We report the calculated defect formation energy and gap between filled and empty levels of 11 point defects in crystals that contain silicon. All values come from PBEsol runs in the unnamed code.

\begin{tabular}{lrrrr}
\hline
crystal & crystal structure & defect & defect formation energy (eV) & gap between filled and empty levels (eV) \\
\hline
GeSiC2 & P3m1 & Si interstitial, cell of 37 atoms & 9.4 & 0.000 \\
SiGe5N8 & Pm & Ge vacancy (site 5 of 5), cell of 27 atoms & 9.4 & 0.000 \\
Sc2Ga2SiO8 & C2/m & Ga-on-Sc antisite, cell of 39 atoms & 3.8 & 3.243 \\
Si2GeSnO8 & C2 & Ge-on-Si antisite, cell of 24 atoms & 3.5 & 3.208 \\
SnSiO4 & C222\_1 & O vacancy (site 2 of 2), cell of 23 atoms & 3.4 & 3.072 \\
Si3GeO8 & Immm & Ge-on-Si antisite (site 2 of 2), cell of 48 atoms & 3.3 & 3.784 \\
Co2SiGe & P2\_1 & Si-on-Co antisite (next to 6 Co, 3 Ge and 4 Si), cell of 32 atoms & 3.2 & 0.000 \\
YScSi2O7 & C2 & O interstitial, cell of 34 atoms & 1.6 & 4.022 \\
SiGeSn2O8 & P2 & Sn-on-Ge antisite, cell of 48 atoms & 0.7 & 2.143 \\
Si2Ge3Sn & Cm & Ge-on-Si antisite (site 3 of 4), cell of 36 atoms & 0.0 & 0.155 \\
SiSnSe2S2 & C2 & Si-on-Sn antisite, +3\% biaxial strain in the (001) plane, cell of 30 atoms & -0.4 & 1.738 \\
\hline
\end{tabular}

Crystals that contain tin, 5 in number, average 1.4 eV in defect formation energy, while the rest average 5.1 eV. The data give no clear link between the gap between filled and empty levels and the defect formation energy.

Only neutral defects are treated, with energies computed for exchange of atoms with the pure elements.